The entries in the table are the maximum gap near the Fermi level, maximum shift of a host atom, outward shift of the neighbours and defect formation energy of 8 point defects in crystals that contain carbon, computed with PBEsol in VASP.

| crystal | crystal structure | defect | max. gap near the Fermi level (eV) | max. shift of a host atom (Å) | mean outward shift of neighbours (Å) | defect formation energy (eV) |
|---|---|---|---|---|---|---|
| Si3SnC4 | Cm | Sn-on-Si antisite (site 1 of 3), cell of 32 atoms | 1.92 | 0.2 | 0.173 | 2.4 |
| Si4GeC5 | P3m1 | Ge-on-Si antisite (site 4 of 4), cell of 40 atoms | 1.57 | 0.1 | 0.059 | 1.3 |
| SiC3 | R3m | C-on-Si antisite, −0.75% biaxial strain in the (0001) plane, cell of 28 atoms | 1.49 | 0.2 | -0.194 | -0.4 |
| SiC | wurtzite | Si-on-C antisite, cell of 36 atoms | 1.43 | 0.3 | 0.255 | 4.8 |
| Si4SnC5 | R3m | Sn-on-Si antisite (site 3 of 4), cell of 40 atoms | 0.77 | 0.2 | 0.176 | 2.6 |
| Si5SnC6 | Cm | Si vacancy (site 1 of 5), cell of 35 atoms | 0.62 | 0.7 | -0.036 | 7.0 |
| TiSiC2 | P3m1 | Si vacancy, cell of 35 atoms | 0.51 | 1.8 | -0.673 | 5.1 |
| SiPbC2 | P3m1 | Pb-on-Si antisite (site 1 of 2), cell of 32 atoms | 0.39 | 0.3 | 0.237 | 2.6 |

The maximum gap near the Fermi level ranges from 0.39 eV for the Pb-on-Si antisite in SiPbC2 to 1.92 eV for the Sn-on-Si antisite in Si3SnC4. As a rule, though not always, a crystal with a larger maximum shift of a host atom has a smaller maximum gap near the Fermi level. An exception is found in the Si vacancy in Si5SnC6 and the Pb-on-Si antisite in SiPbC2, where the crystal with the larger maximum shift of a host atom, the Si vacancy in Si5SnC6 (0.7 Å against 0.3 Å), has the larger maximum gap near the Fermi level, 0.62 eV against 0.39 eV. The defects considered here are neutral, and their energies refer to atoms exchanged with the pure elements.